Crystals with the fcc structure and their calculated elastic constant C12 and lattice parameter a

The table lists the elastic constant C12 and lattice parameter a of 9 crystals with the fcc structure. All values were calculated with PET-OMAD-S in UPET.

\begin{tabular}{lrr}
\hline
crystal & C12 (GPa) & a (Å) \\
\hline
Tc & 225 & 3.83 \\
Zn & 77 & 3.85 \\
Au & 153 & 4.08 \\
Li & 12 & 4.32 \\
Zr & 83 & 4.46 \\
Mg & 34 & 4.48 \\
Sc & 38 & 4.55 \\
La & 26 & 5.13 \\
K & 3 & 6.58 \\
\hline
\end{tabular}

Where the elastic constant C12 is higher, the lattice parameter a is usually smaller. Sc runs against this tendency when compared with Li. Its elastic constant C12 is higher, with 38 GPa as opposed to 12 GPa. Its lattice parameter a, however, is larger, with 4.55 Å as opposed to 4.32 Å. Tc shows the highest elastic constant C12 in the table, with 225 GPa. K lies at the other end, with 3 GPa.